# Crystals of space group Pm-3m: computed density and volume per atom

Below you find the density and volume per atom for 10 crystals of space group Pm-3m. The numbers are calculated values. We used LDA in ABINIT.

| crystal | density (g/cm³) | volume per atom (Å³) |
|---|---|---|
| Sc3SnC | 5.051 | 17.46 |
| Ge | 6.514 | 18.52 |
| Sb | 7.152 | 28.27 |
| Sr3CdO4 | 5.979 | 15.25 |
| As | 6.502 | 19.13 |
| Mg3PN | 2.821 | 13.88 |
| Mg3AsN | 3.732 | 14.40 |
| Ba4SO3 | 5.558 | 23.51 |
| Sr3CaF8 | 4.355 | 14.45 |
| Mg3SbN | 4.383 | 15.81 |

In most cases a higher density goes with a larger volume per atom. The tendency does not always hold. For Ge the density is 6.514 g/cm³, for Ba4SO3 it is 5.558 g/cm³. The volume per atom of Ge is 18.52 Å³, which is smaller than the 23.51 Å³ of Ba4SO3. To get the density, divide the mean atomic mass (in u) by the volume per atom (in Å³). Then multiply by 1.6605 for a result in g/cm³. The 3 crystals that contain magnesium have a mean volume per atom of 14.70 Å³. For the others the mean is 19.51 Å³.